The mean nearest-neighbour distance and density tabulated here were calculated for 7 crystals of four elements. The calculations used PET-MAD-S 1.6 and were run in UPET. The mean atomic mass is not a calculated result but follows directly from the chemical formula.

```
crystal,structure,mean atomic mass (u),mean nearest-neighbour distance (Å),density (g/cm³)
AlInB2N4,Cm,27.4,1.61,4.552
Al2In2Sb3P,Pmm2,85.0,2.58,4.777
Hf2TaNbSi4,Pmmm,92.9,2.64,9.298
SbAsTe2S,C2/m,96.8,2.69,5.488
GaIn3Te3S,P1,103.6,2.88,6.304
La3AgAu3Sn4,Cm,144.6,2.91,9.541
Na2YAuI6,Fm-3m,109.3,3.22,4.289
```

Crystals with a higher mean atomic mass tend, on the whole, to have a larger mean nearest-neighbour distance as well. La3AgAu3Sn4 and Na2YAuI6 illustrate an exception: the mean atomic mass of La3AgAu3Sn4 (144.6 u) is higher than that of Na2YAuI6 (109.3 u), but the mean nearest-neighbour distance of La3AgAu3Sn4 (2.91 Å) is smaller than that of Na2YAuI6 (3.22 Å). Of the crystals listed, Na2YAuI6 has the largest mean nearest-neighbour distance, at 3.22 Å, and AlInB2N4 the smallest mean nearest-neighbour distance, at 1.61 Å. Calculations of this kind do not show whether all of these crystals can be made, and some exist only on paper.